The following table collects the mean nearest-neighbour distance, minimum optical phonon frequency and maximum zone-centre phonon frequency without LO shift for 10 crystals of space group R3. Every entry comes from a calculation with PET-OMAD-S in UPET 0.3.1.

| crystal | mean nearest-neighbour distance (Å) | min. optical phonon at Γ (cm⁻¹) | max. phonon at Γ, no LO shift (cm⁻¹) |
|---|---|---|---|
| Hg2Ge2N3Cl3 | 2.13 | 25 | 721 |
| LiNb2HO6 | 1.74 | -1403 | 1234 |
| MgCdW2O6 | 2.03 | -175 | 689 |
| TiWH2O6 | 1.54 | -1410 | 1312 |
| Hf3Si3N8 | 1.80 | 79 | 906 |
| Zr6CN3 | 2.25 | 143 | 596 |
| Zn2WGeO6 | 1.90 | 64 | 846 |
| Si13Ge | 2.35 | 125 | 501 |
| TiAg2WO6 | 1.96 | 72 | 871 |
| MgZnGe2O6 | 1.90 | 131 | 678 |

If we sort by mean nearest-neighbour distance, Si13Ge comes out on top with 2.35 Å and TiWH2O6 ends up last with 1.54 Å. Now compare maximum zone-centre phonon frequency without LO shift with mean nearest-neighbour distance. On the whole, the crystals with a higher maximum zone-centre phonon frequency without LO shift are the ones whose mean nearest-neighbour distance is smaller. Compare Hg2Ge2N3Cl3 and MgZnGe2O6. Hg2Ge2N3Cl3 has the higher maximum zone-centre phonon frequency without LO shift, 721 cm⁻¹ against 678 cm⁻¹. But its mean nearest-neighbour distance, 2.13 Å, is larger than the 1.90 Å of MgZnGe2O6.

Look at the signs in the phonon table. Any negative entry is how an imaginary frequency is written, and an imaginary frequency tells us the structure is not stable in this form.